# Table of band gap and electron affinity for films that contain gallium

The table lists the band gap and electron affinity of 15 films that contain gallium, calculated with PBE in Quantum ESPRESSO.

| crystal | crystal structure | film | band gap (eV) | electron affinity (eV) |
|---|---|---|---|---|
| ScAl2Ga3N6(100) | – | 10 Å, Sc at the surface | 2.18 | 2.3 |
| BaLaGaO4(100) | I4mm | 7.9 Å | 2.16 | 2.3 |
| ScAlGaN3(010) | Imm2 | 8.8 Å | 1.93 | 2.6 |
| GaP(110) | zinc blende | 3.9 Å | 1.90 | 3.7 |
| Sc2GaN3(010) | Immm | 4.5 Å | 1.38 | 2.6 |
| Ga3AlN4(11-20) | P3m1 | 4.8 Å | 1.35 | 4.2 |
| Al4GaAs2P3(100) | Imm2 | 7.9 Å | 1.34 | 4.2 |
| Al4Ga2As3P3(100) | – | 8 Å, P at the surface | 1.23 | 4.2 |
| AlGaAg2O4(11-20) | P-3m1 | 4.5 Å | 1.18 | 4.2 |
| Ga5As2P3(100) | I-4m2 | 7.9 Å | 1.15 | 4.0 |
| Ga3B2N5(110) | – | 8 Å, B at the surface | 1.01 | 5.0 |
| Ga2In2AsP3(11-20) | R3m | 10.2 Å | 1.00 | 4.1 |
| GaInAs2(11-20) | P3m1 | 6.3 Å | 0.89 | 4.3 |
| Al3Ga3Bi2SbAs3(010) | Cm | 12.8 Å | 0.54 | 3.9 |
| Al2Ga3AsP4(100) | Imm2 | 5.9 Å | 0.53 | 4.9 |

There is a tendency for the electron affinity to be smaller when the band gap is larger. Ga3AlN4(11-20) and Al3Ga3Bi2SbAs3(010) go against this tendency. Ga3AlN4(11-20) has the larger band gap (1.35 eV against 0.54 eV), yet its electron affinity is larger: 4.2 eV against 3.9 eV.

For the 7 entries that contain arsenic, the mean band gap comes to 0.95 eV. The other entries average 1.64 eV. ScAlGaN3(010) and GaP(110) have nearly the same band gap, 1.93 eV and 1.90 eV, but clearly different electron affinities: 2.6 eV and 3.7 eV.